Calculated density, formation energy and volume per atom for crystals of space group P-6

The table below contains 12 crystals of space group P-6. For each of them it gives the density, formation energy and volume per atom, which were calculated with PBEsol using Quantum ESPRESSO.

| crystal | density (g/cm³) | formation energy (eV/atom) | volume per atom (Å³) |
|---|---|---|---|
| Si3Pb3P8 | 4.433 | 0.324 | 25.515 |
| Si3Sn3P8 | 3.318 | 0.188 | 24.598 |
| Si3Ge3P8 | 2.950 | 0.166 | 22.113 |
| Ge3Sn3N8 | 5.727 | 0.048 | 14.210 |
| Zr12AlInCo2Sb2 | 7.247 | -0.465 | 20.340 |
| Pd6SiGe2 | 10.331 | -0.636 | 14.500 |
| Hf3Ge3N8 | 7.037 | -0.826 | 14.587 |
| TaAlN2 | 9.345 | -0.870 | 10.481 |
| Hf3Rh3Si2Ge | 11.514 | -1.047 | 15.592 |
| ZrCrN2 | 6.740 | -1.064 | 10.546 |
| ZrMoN2 | 7.767 | -1.221 | 11.501 |
| TiTaN2 | 9.987 | -1.513 | 10.676 |

There is a tendency, with some exceptions, for the formation energy to be higher in crystals where the volume per atom is larger. Hf3Rh3Si2Ge and Ge3Sn3N8 go against this tendency. The volume per atom of Hf3Rh3Si2Ge (15.592 Å³) is larger than that of Ge3Sn3N8 (14.210 Å³), yet its formation energy (-1.047 eV/atom) is lower than the formation energy of Ge3Sn3N8 (0.048 eV/atom). If the table is split into the 3 crystals that contain phosphorus and the rest, the mean formation energy is 0.226 eV/atom for the first group and -0.844 eV/atom for the second.